For 10 crystals that contain gold, the maximum atomic spin moments were calculated with LDA (VWN) in FLEUR, and the results are collected below. The geometries were taken from an earlier relaxation with LDA, a method different from the one used here. The mean atomic mass in the table is not a result of the calculations but follows directly from the formula.

\begin{tabular}{lrrr}
\hline
crystal & structure & mean atomic mass (u) & max. spin moment of an atom (μB) \\
\hline
Mn2AuPd & Heusler & 103 & 3.732 \\
Fe3Ni3Au2 & P2/m & 92 & 2.692 \\
Mn2CoAuO4 & Pmmm & 54 & 3.958 \\
Fe3NiAu4 & P2/m & 127 & 2.728 \\
Mn2NiAuO4 & Pmmm & 54 & 3.994 \\
Fe3Au5 & P2/m & 144 & 2.777 \\
VMn2AuO4 & Pmmm & 53 & 4.124 \\
TiMn2AuO4 & Pmmm & 52 & 4.153 \\
NiAu2Pt & P-6m2 & 162 & 0.368 \\
Fe3Ni2Au3 & P2/m & 109 & 2.647 \\
\hline
\end{tabular}

Among these crystals, NiAu2Pt has the smallest maximum atomic spin moment, 0.368 μB, and TiMn2AuO4 the largest, 4.153 μB. Crystals with a larger maximum atomic spin moment tend to have a lower mean atomic mass. Not every pair fits, however. Compared with Fe3Ni3Au2, Fe3Au5 has the larger maximum atomic spin moment, 2.777 μB against 2.692 μB, and still its mean atomic mass of 144 u is higher than the 92 u of Fe3Ni3Au2. If we separate the 5 crystals that contain manganese from the rest, their mean maximum atomic spin moment is 3.992 μB, compared with 2.242 μB for the rest.